Table of crystals that contain iron with their Young's modulus and bulk modulus

Calculations with MACE-MPA-0, run in MACE 0.3.16, provide the Young's modulus and bulk modulus of the 14 crystals that contain iron in the table below. Unlike the other columns, the mean atomic mass comes from the formula alone, not from the calculations.

| crystal | structure | Young's modulus (GPa) | mean atomic mass (u) | bulk modulus (GPa) |
|---|---|---|---|---|
| TiFeP | half-Heusler | 118.8 | 44.90 | 194.4 |
| FeCu | I4_1/amd | 148.2 | 59.70 | 150.2 |
| Sr2HfFeO6 | Fm-3m | 152.2 | 50.56 | 107.6 |
| FeCo2Ni | P3m1 | 177.5 | 58.10 | 175.0 |
| FePdB | Cm | 187.8 | 57.69 | 211.7 |
| MnFeCoNi2 | Pm | 207.8 | 57.42 | 147.6 |
| MnFeNi2PdPt3 | Amm2 | 222.9 | 114.98 | 198.6 |
| Fe2Co6Ni6PdPt | I4mm | 245.5 | 69.93 | 195.2 |
| Mn3FeNi12 | Im-3m | 255.7 | 57.81 | 196.8 |
| FeCo2Ni2W3 | Cmm2 | 263.8 | 105.33 | 249.4 |
| Fe3Ni8Pt | Pmmm | 265.0 | 69.35 | 214.8 |
| FeCo2Pt3 | Pmmm | 266.7 | 126.49 | 224.1 |
| FeCoNi2B4 | Cm | 307.5 | 34.43 | 241.1 |
| FeAuIr6 | P4/mmm | 366.3 | 175.77 | 305.4 |

Of all entries, FeAuIr6 has the highest bulk modulus, at 305.4 GPa, and Sr2HfFeO6 the lowest bulk modulus, at 107.6 GPa. Crystals with a higher bulk modulus mostly have a higher Young's modulus as well.

The tendency does not hold for TiFeP and MnFeCoNi2. Although TiFeP has a higher bulk modulus (194.4 GPa against 147.6 GPa), its Young's modulus is lower than that of MnFeCoNi2 (118.8 GPa against 207.8 GPa). FePdB and Fe2Co6Ni6PdPt also break the tendency: FePdB has the higher bulk modulus, 211.7 GPa against 195.2 GPa, but its Young's modulus of 187.8 GPa is lower than the 245.5 GPa of Fe2Co6Ni6PdPt. A similar bulk modulus, 194.4 GPa for TiFeP and 195.2 GPa for Fe2Co6Ni6PdPt, does not bring a similar Young's modulus. The values are 118.8 GPa and 245.5 GPa.